The table below lists the volume per atom, formation energy and density of states near the Fermi level I have calculated so far for 9 crystals that contain ruthenium, using r2SCAN in the unnamed code. I list the mean atomic mass for reference. It comes from the chemical formula, not from the calculations.

```
crystal,volume per atom (Å³),mean atomic mass (u),formation energy (eV/atom),DOS within 0.2 eV of the Fermi level (states/eV per atom)
VRu3 (P6_3/mmc),13.425,88.5,-0.1231,1.32
Al5CoRu4 (P4/mmm),12.917,59.8,-0.6770,0.67
Ti3Al2RuN2 (P3m1),13.086,40.8,-0.9246,0.59
RuSi2 (fluorite),14.910,52.4,-0.2365,0.68
ZrRuSi (half-Heusler),18.342,73.5,-0.4478,1.38
AlRu5 (P-6m2),13.560,88.7,-0.1307,0.71
HfRuSi (P-62m),15.502,102.5,-0.9855,0.39
ZrRuSi (P-62m),15.864,73.5,-0.9994,0.43
NiRuSiSn (Pmn2_1),15.578,76.6,-0.3289,0.40
```

Of the crystals in the table, ZrRuSi (half-Heusler) has the highest density of states near the Fermi level (1.38 states/eV per atom) and HfRuSi the lowest density of states near the Fermi level (0.39 states/eV per atom). On the whole, a higher formation energy is mostly found in the crystals whose density of states near the Fermi level is higher.

I note an exception in Al5CoRu4 compared with NiRuSiSn: its density of states near the Fermi level is higher (0.67 states/eV per atom versus 0.40 states/eV per atom), while its formation energy is lower (-0.6770 eV/atom versus -0.3289 eV/atom). I compared Al5CoRu4 and RuSi2, whose density of states near the Fermi level is almost the same at 0.67 states/eV per atom and 0.68 states/eV per atom. Their formation energy, however, is clearly different, -0.6770 eV/atom for the first and -0.2365 eV/atom for the second.